The following data cover 13 crystals of space group Cm that contain sulfur. For each, the table gives the volume per atom, minimum direct gap and formation energy, calculated with WC in SIESTA 5.4.2.

```
crystal      volume per atom (Å³)  minimum direct gap (eV)  formation energy (eV/atom)
Ge3TeSeS                   23.247                    0.394                       -0.24
Cd7Te5SeS                  31.360                    0.525                       -0.34
Zn7Te5SeS                  25.622                    1.125                       -0.39
Zn4Hg4Se3S5                23.150                    0.621                       -0.56
GaCd2CuS4                  21.803                    0.176                       -0.56
Zn4HgSe2S3                 21.970                    0.201                       -0.62
Cd5SeS4                    25.582                    0.968                       -0.64
Zn3CdS4                    20.895                    1.870                       -0.76
Zn5SeS4                    20.210                    1.947                       -0.78
Mg7Te5SeS                  30.790                    2.148                       -0.97
Mg3Pb3Se2S4                23.077                    1.312                       -1.04
Mg3Cd3Se2S4                19.732                    0.655                       -1.06
Mg5SeS4                    23.808                    2.895                       -1.42
```

As a rule, crystals with a higher formation energy have a smaller minimum direct gap, though the tendency is not strict. One exception is Zn3CdS4. Its formation energy is higher than that of Mg3Cd3Se2S4 (-0.76 eV/atom against -1.06 eV/atom), yet its minimum direct gap is larger (1.870 eV against 0.655 eV). The same departure from the tendency also appears for Zn7Te5SeS and Zn4HgSe2S3: the formation energy of Zn7Te5SeS is higher (-0.39 eV/atom versus -0.62 eV/atom), but its minimum direct gap is larger, at 1.125 eV compared with 0.201 eV. Of the crystals listed, 4 contain magnesium. Their mean minimum direct gap is 1.752 eV, while that of the others is 0.870 eV. Among these crystals the minimum direct gap is largest for Mg5SeS4 and smallest for GaCd2CuS4, with values of 2.895 eV and 0.176 eV.